## Comparison of minimum direct gaps across crystals of space group Imm2

This page collects the minimum direct gaps of 13 crystals of space group Imm2, as calculated with PBE0@PBE in GPAW 26.7.0. Before these calculations, all structures had been relaxed using PBEsol. The column for mean atomic mass is derived from the formula alone and is not a calculated result.

| crystal | mean atomic mass (u) | minimum direct gap (eV) |
|---|---|---|
| Cd5SeS4 | 76.9 | 2.5 |
| Mg3Se2S | 43.8 | 4.4 |
| Si3Ge | 39.2 | 1.7 |
| Mg2GeH2O5 | 20.3 | 6.5 |
| LaYAl2O6 | 37.8 | 6.8 |
| GaIn2P3 | 65.4 | 2.3 |
| AlGa2AsP2 | 50.5 | 3.0 |
| Mg2Hg3Te5 | 128.8 | 1.7 |
| Al2GaSb3 | 81.5 | 2.2 |
| Al2GaAs3 | 58.1 | 2.8 |
| In2BAsP2 | 62.9 | 2.0 |
| Si3Ge3N8 | 29.6 | 4.1 |
| Al2GaP3 | 36.1 | 3.3 |

Broadly speaking, crystals whose mean atomic mass is higher mostly have a smaller minimum direct gap. Comparing Cd5SeS4 and Si3Ge shows an exception. The mean atomic mass is higher for Cd5SeS4 (76.9 u) than for Si3Ge (39.2 u). The minimum direct gap, however, is larger for Cd5SeS4 (2.5 eV) than for Si3Ge (1.7 eV). Replacing one element by the one below it in its group gives the series Al2GaP3 3.3 eV, Al2GaAs3 2.8 eV, Al2GaSb3 2.2 eV, and the minimum direct gap drops each time.